For 11 films that contain titanium, the following table gives the work function and density of states near the Fermi level. These values come from calculations with RPBE, carried out in SIESTA 5.4.2. The structures used here were not relaxed with the same method but had been relaxed beforehand with PBEsol.

```
crystal         crystal structure   film  work function (eV)  DOS within 0.2 eV of the Fermi level (states/eV per atom)
TiAg(100)                  P4/nmm  8.6 Å                3.10                                                       0.83
TiNbRu2(110)               P4/mmm  6.5 Å                4.05                                                       0.78
ZrTiNiSi3(010)               Amm2  3.7 Å                3.80                                                       1.07
Hf4TiN5(110)               I4/mmm  8.9 Å                1.68                                                       0.41
Ti3Sn(0001)              P6_3/mmc  4.7 Å                3.73                                                       1.97
Ti2TaAl3(110)                Pmmm  9.2 Å                4.09                                                       0.92
Ti2Mo3(100)                  C2/m  6.3 Å                2.61                                                       1.25
TiH2(110)                fluorite  6.2 Å                2.49                                                       0.61
TiVO4(010)                   Cmmm  6.5 Å                4.98                                                       0.17
HfTiN2(10-10)               P-3m1  7.9 Å                3.53                                                       0.39
Ti2Si3Ge(100)                  C2  4.2 Å                3.97                                                       0.59
```

The two ends of the table in density of states near the Fermi level are Ti3Sn(0001), with 1.97 states/eV per atom, and TiVO4(010), with 0.17 states/eV per atom, the former having the highest density of states near the Fermi level and the latter the lowest density of states near the Fermi level. No clear trend emerges when the density of states near the Fermi level is set against the work function for the crystals listed here.